**Calculated maximum atomic spin moments for crystals that contain titanium**

Logged here are 12 crystals that contain titanium with their maximum atomic spin moments, computed at the WC level using SIESTA. The crystal structures had been relaxed beforehand with PBEsol. Unlike the other columns, the mean atomic mass is not a computed quantity but follows from the formula.

| crystal | max. spin moment of an atom (μB) | mean atomic mass (u) |
|---|---|---|
| TiVO4 (Pc) | 0.90 | 27 |
| Ti2Nb2Co3Ru (Fmmm) | 1.19 | 70 |
| HfTi2MoO8 (C2/m) | 1.23 | 42 |
| Ti2Nb2CoRu3 (Fmmm) | 1.40 | 80 |
| TiBr2 (fluorite) | 1.93 | 69 |
| TiCrO4 (Pmn2_1) | 1.95 | 27 |
| TiCrWN3 (P-3m1) | 2.17 | 54 |
| TiVCrN3 (P-3m1) | 2.25 | 32 |
| HfTiCr2N4 (P2/m) | 2.31 | 48 |
| Ti3CrC2 (P6_3/mmc) | 2.47 | 37 |
| Sr2TiMnO6 (P4/mmm) | 2.61 | 37 |
| TiFe2O4 (spinel) | 3.53 | 32 |

In this table there is no clear relation between mean atomic mass and maximum atomic spin moment. For maximum atomic spin moment, the extremes are TiFe2O4 at 3.53 μB and TiVO4 at 0.90 μB, the former being the largest and the latter the smallest in the set.